Ionisation energy, band gap and electron affinity computed for a set of films with (010) faces

What follows are 7 films with (010) faces with their ionisation energy, band gap and electron affinity. Every value comes from our own optB88-vdW calculations in CP2K. We did not relax the structures again here. They come from an earlier relaxation with r2SCAN.

| crystal | crystal structure | film | ionisation energy (eV) | band gap (eV) | electron affinity (eV) |
|---|---|---|---|---|---|
| Ge2SiN4(010) | P2_1/m | 4.5 Å | 6.16 | 0.56 | 5.60 |
| Al4GaAs5(010) | Cm | 6.0 Å | 5.52 | 0.48 | 5.04 |
| Ga4InP5(010) | Cm | 5.8 Å | 5.59 | 0.56 | 5.04 |
| AlGa3As2P2(010) | Cm | 9.8 Å | 5.41 | 0.98 | 4.43 |
| Zn3SeS2(010) | Imm2 | 11.6 Å | 5.96 | 1.91 | 4.04 |
| YScInN3(010) | Imm2 | 7.0 Å | 4.14 | 1.22 | 2.92 |
| Sr3P4(010) | Fdd2 | 12.9 Å | 3.47 | 0.96 | 2.51 |

- If you sort by electron affinity, you will see the band gap fall as the electron affinity rises for most of the crystals, though not for every one.
- An exception to watch for is Zn3SeS2(010). Its electron affinity of 4.04 eV is above the 2.51 eV of Sr3P4(010), and still its band gap (1.91 eV) is larger than that of Sr3P4(010) (0.96 eV).
- Averaged over the 3 crystals that contain gallium, the band gap is 0.67 eV, compared with 1.16 eV for the remaining ones.